For 9 crystals of three elements, the table gives the density of states near the Fermi level and Fermi velocity as we calculate them with PBEsol, using FLEUR. A relaxation with r2SCAN provides the crystal structures for these calculations. Unlike the other columns, the mean atomic mass follows directly from the formula.

| crystal | structure | mean atomic mass (u) | DOS within 0.2 eV of the Fermi level (states/eV per atom) | mean Fermi velocity (×10⁵ m/s) |
|---|---|---|---|---|
| TiSiN2 | R-3m | 26.0 | 0.154 | 3.925 |
| HfWN2 | P-6m2 | 97.6 | 0.233 | 2.889 |
| NbMoN2 | P-6m2 | 54.2 | 0.451 | 4.874 |
| ZnCdTe2 | R-3m | 108.2 | 0.476 | 5.495 |
| VMoN2 | P-3m1 | 43.7 | 0.482 | 4.896 |
| AgAu2Sn | P-6m2 | 155.1 | 0.512 | 7.515 |
| AlGaCo2 | Heusler | 53.6 | 0.590 | 2.805 |
| InNi2Cu | F-43m | 73.9 | 0.598 | 5.602 |
| VGaO2 | R-3m | 38.2 | 0.662 | 3.028 |

Of all entries, VGaO2 shows the highest density of states near the Fermi level (0.662 states/eV per atom) and TiSiN2 the lowest density of states near the Fermi level (0.154 states/eV per atom). In this table, density of states near the Fermi level and Fermi velocity show no clear relation. The mean density of states near the Fermi level comes to 0.330 states/eV per atom for the 4 crystals that contain nitrogen and to 0.568 states/eV per atom for the others.